**The band gaps of crystals of four elements**

For a first look at crystals of four elements, the table shows the band gaps of 8 of them, as calculated with G0W0@PBEsol in VASP. A different method, PBE, was used earlier to relax the crystal structures. The mean atomic mass only depends on which atoms are in the formula, so it is not part of the calculated results.

```
crystal           band gap (eV)  mean atomic mass (u)
Ba2YTaO6 (Fm-3m)           4.90                 64.05
TiSnPb2O6 (R3m)            3.62                 67.70
Ti2AlCuO6 (R3)             1.93                 28.23
ZrTiSn2O6 (P4mm)           2.93                 47.25
Li2TaNbO6 (P4/m)           3.18                 38.37
Li2TaNbS6 (R3)             1.46                 48.01
KLaTi2O6 (Fm-3m)           3.01                 36.97
ZnCdSeS (P3m1)             1.89                 72.21
```

For this set of crystals, there is no clear link between the mean atomic mass and the band gap. ZrTiSn2O6 and Li2TaNbS6 have nearly the same mean atomic mass (47.25 u and 48.01 u), but clearly different values of the band gap: 2.93 eV and 1.46 eV.